## Maximum atomic spin moment and density of states near the Fermi level across a set of crystals that contain cobalt

The table gives calculated values of the maximum atomic spin moment and density of states near the Fermi level for 8 crystals that contain cobalt. The calculations were done in SIESTA 5.4.2 with PBE.

| crystal | max. spin moment of an atom (μB) | DOS within 0.2 eV of the Fermi level (states/eV per atom) |
|---|---|---|
| MnCoNi5Pt (Pmmm) | 3.413 | 1.229 |
| Fe2Co2Au3Pt (P4mm) | 3.058 | 0.563 |
| Zn2CoTe3 (Imm2) | 2.146 | 0.314 |
| Co3Rh (Cu3Au type) | 1.776 | 1.285 |
| CoIr (NiAs type) | 1.603 | 1.395 |
| FeCoB2 (Pmc2_1) | 1.216 | 0.535 |
| Co2Mo (cubic Laves) | 0.877 | 1.548 |
| AlCo (CsCl type) | 0.000 | 0.446 |

In this table, there is no clear relation between the maximum atomic spin moment and the density of states near the Fermi level. The largest maximum atomic spin moment is found for MnCoNi5Pt and the smallest for AlCo, with values of 3.413 μB and 0.000 μB.